Crystals of space group R3m that contain tellurium: density, density of states near the Fermi level and mean nearest-neighbour distance

To get a feel for how such data can be read, we start from a table of 8 crystals of space group R3m that contain tellurium. Their density, density of states near the Fermi level and mean nearest-neighbour distance were calculated with LDA in SIESTA.

\begin{tabular}{lrrr}
\hline
crystal & density (g/cm³) & DOS within 0.2 eV of the Fermi level (states/eV per atom) & mean nearest-neighbour distance (Å) \\
\hline
GePbTeC & 8.28 & 0.236 & 2.2828 \\
GaAuTeS & 7.16 & 0.105 & 2.3896 \\
ZnNiTe2 & 6.62 & 0.745 & 2.4650 \\
ScGe2BiTe5 & 6.60 & 0.147 & 2.8796 \\
GaAgTeSe & 6.54 & 0.668 & 2.5461 \\
GaSbTeSe2 & 6.31 & 0.146 & 2.7627 \\
TiGePTe2 & 6.09 & 0.436 & 2.6472 \\
Sc3SbTe6 & 5.92 & 0.110 & 2.8691 \\
\hline
\end{tabular}

There is a clear inverse trend between the mean nearest-neighbour distance and the density. On the whole, the crystals with a larger mean nearest-neighbour distance show a lower density. The comparison of ScGe2BiTe5 with TiGePTe2 goes against the trend. Although ScGe2BiTe5 has the larger mean nearest-neighbour distance of the two, 2.8796 Å rather than 2.6472 Å, its density is higher: 6.60 g/cm³ against 6.09 g/cm³. Of all the crystals listed, GePbTeC has the highest density (8.28 g/cm³) and Sc3SbTe6 the lowest (5.92 g/cm³). With LDA, the calculated volumes are usually a bit smaller than the measured ones, and the densities are therefore slightly high.